### Formation energy and lattice parameter a of crystals of space group P1 that contain chlorine

Here are the formation energy and lattice parameter a I got for 8 crystals of space group P1 that contain chlorine. All values were calculated in UPET 0.3.1 with PET-OMat-S+D3(BJ).

| crystal | formation energy (eV/atom) | a (Å) |
|---|---|---|
| CsSrCl3 | −2.5843 | 5.656 |
| Cd4AsPCl2 | −0.4320 | 8.142 |
| YTaBr2Cl6 | −1.8544 | 6.328 |
| Rb2Au2ICl5 | −1.1997 | 7.069 |
| YTaBr5Cl3 | −1.7004 | 6.473 |
| TaNbBr5Cl3 | −1.3086 | 6.964 |
| Rb2Au2I3Cl3 | −1.0829 | 7.312 |
| YTaBr7Cl | −1.6030 | 6.496 |

The lattice parameter a ranged from 5.656 Å for CsSrCl3 up to 8.142 Å for Cd4AsPCl2. There were no exceptions here: the order by lattice parameter a matched the order by formation energy exactly.